A computational survey of electron affinity, minimum direct gap and ionisation energy in films with (110) faces that contain oxygen

The following table summarizes calculated electron affinity, minimum direct gap and ionisation energy for 7 films with (110) faces that contain oxygen. The calculations employed LDA as implemented in CP2K. Prior to these calculations, all structures had been relaxed using PBE.

\begin{tabular}{lrrrrr}
\hline
crystal & crystal structure & film & electron affinity (eV) & minimum direct gap (eV) & ionisation energy (eV) \\
\hline
ZnO(110) & zinc blende & 8.2 Å & 5.19 & 1.20 & 6.388 \\
SiGeO4(110) & C222\_1 & 10.2 Å & 4.90 & 3.90 & 8.731 \\
Y2Si2O7(110) & C2/m & 5.4 Å & 2.97 & 3.48 & 6.434 \\
Cs2HgO2(110) & I4/mmm & 9.6 Å & 1.94 & 1.94 & 3.881 \\
LaOF(110) & half-Heusler & 8.2 Å & 1.22 & 4.11 & 5.228 \\
SnSiO4(110) & I4\_1/amd & 9.3 Å & 6.76 & 1.51 & 8.268 \\
TiO2(110) & – & 10 Å, O at the surface & 6.51 & 1.22 & 7.733 \\
\hline
\end{tabular}

With some exceptions, the crystals with a larger electron affinity show a smaller minimum direct gap. This tendency is not without exceptions. Although SiGeO4(110) has the larger electron affinity (4.90 eV against 1.94 eV for Cs2HgO2(110)), its minimum direct gap of 3.90 eV is larger than that of Cs2HgO2(110), 1.94 eV. Among the crystals considered, SnSiO4(110) has the largest electron affinity (6.76 eV), while LaOF(110) has the smallest (1.22 eV).